## Calculated density, formation energy and mean nearest-neighbour distance for crystals of space group Cmmm

Here you find calculated density, formation energy and mean nearest-neighbour distance for 7 crystals of space group Cmmm. The method is PBEsol, and the program is the unnamed code. The column with mean atomic mass is not a result of the calculations. It follows directly from the formula.

```
crystal     density (g/cm³)  formation energy (eV/atom)  mean atomic mass (u)  mean nearest-neighbour distance (Å)
HfTaMo4               12.55                       -0.14                   124                                 2.73
Al3Ag5                 8.05                       -0.09                    78                                 2.71
NbAl6W                 5.98                       -0.27                    55                                 2.69
Ti6CoNi2W3             9.82                       -0.21                    85                                 2.62
TaBiSe4                7.11                       -0.33                   118                                 2.60
MgZrInNi2              7.02                       -0.32                    70                                 2.58
BiPO4                  7.28                       -1.37                    51                                 1.81
```

Crystals with a higher formation energy tend to have a larger mean nearest-neighbour distance as well. Not all crystals follow it. Al3Ag5 has a higher formation energy than HfTaMo4, -0.09 eV/atom versus -0.14 eV/atom. Its mean nearest-neighbour distance, however, is smaller: 2.71 Å versus 2.73 Å. Of all crystals in the table, HfTaMo4 has the largest mean nearest-neighbour distance (2.73 Å). BiPO4 has the smallest mean nearest-neighbour distance (1.81 Å).